Calculated values of the band gaps follow for 13 crystals of two elements. The method is r2SCAN+D4, and the program is VASP 6.6.1. The structures used here are those relaxed with r2SCAN. The mean atomic mass is not a calculated result. It follows from the formula.

```
crystal	structure	band gap (eV)	mean atomic mass (u)
BeF2	P3_121	9.4	16
SiO2	P3_221	6.6	20
KCl	CsCl type	5.8	37
RbBr	rock salt	4.9	83
CaC2	C2/c	2.3	21
Cu2S	Pn-3m	1.7	53
InI	Cmcm	1.5	121
BP	wurtzite	1.2	21
K3Bi	Fm-3m	0.7	82
Rb3Bi	Fm-3m	0.6	116
Ba2N	R-3m	0.0	96
LiIn	CsCl type	0.0	61
Al3Te4	Fd-3m	0.0	84
```

- With mean atomic mass values of 83 u and 82 u, RbBr and K3Bi are nearly alike in this respect, yet their band gap is 4.9 eV and 0.7 eV, respectively.
- A higher mean atomic mass generally goes with a smaller band gap.
- Compare InI with LiIn: the mean atomic mass is 121 u and 61 u, so InI has the higher mean atomic mass. The band gap of InI (1.5 eV) is nevertheless larger than that of LiIn (0.0 eV).